# Table of Young's modulus, lattice parameter a and elastic constant C44 for crystals of space group P3m1 that contain selenium

Below are Young's modulus, lattice parameter a and elastic constant C44 for 15 crystals of space group P3m1 that contain selenium. All numbers come from PBEsol calculations run in the unnamed code.

```
crystal      Young's modulus (GPa)  a (Å)  C44 (GPa)
Hg4Te2SeS                     36.8  4.427      11.54
Cd6TeSe5                      34.9  4.348      11.89
Hg3TeSeS                      38.5  4.360      12.06
Cd4Te2SeS                     38.9  4.402      12.31
Cd5HgSe3S3                    44.2  4.213      13.79
MgCd3Se2S2                    44.2  4.183      13.91
Mg2Cd4SeS5                    47.1  4.110      14.98
ZnCd5Se3S3                    48.5  4.150      15.12
Zn2Cd4SeS5                    54.3  4.021      16.60
Zn5CdTe3Se3                   54.8  4.170      16.88
Zn2HgTe2Se                    53.0  4.307      17.40
Zn4Te2SeS                     68.4  4.093      22.18
Zn3HgSeS3                     70.7  3.913      23.27
Zn3TeSeS                      72.6  4.022      23.32
Zn5CdSe2S4                    74.7  3.898      23.66
```

The Young's modulus mostly follows the elastic constant C44: the higher the one, the higher the other, with some exceptions. Cd6TeSe5 and Hg4Te2SeS go against this: Cd6TeSe5 has the higher elastic constant C44 (11.89 GPa against 11.54 GPa), yet its Young's modulus is lower, 34.9 GPa against 36.8 GPa. In Zn4Te2SeS 68.4 GPa, Cd4Te2SeS 38.9 GPa, Hg4Te2SeS 36.8 GPa, only one element changes, moving down its group, and each step lowers the Young's modulus. Of all entries, Zn5CdSe2S4 has the highest Young's modulus (74.7 GPa) and Cd6TeSe5 the lowest (34.9 GPa). Averaged over the 8 crystals that contain zinc, the Young's modulus is 62.1 GPa, against 40.7 GPa for the rest.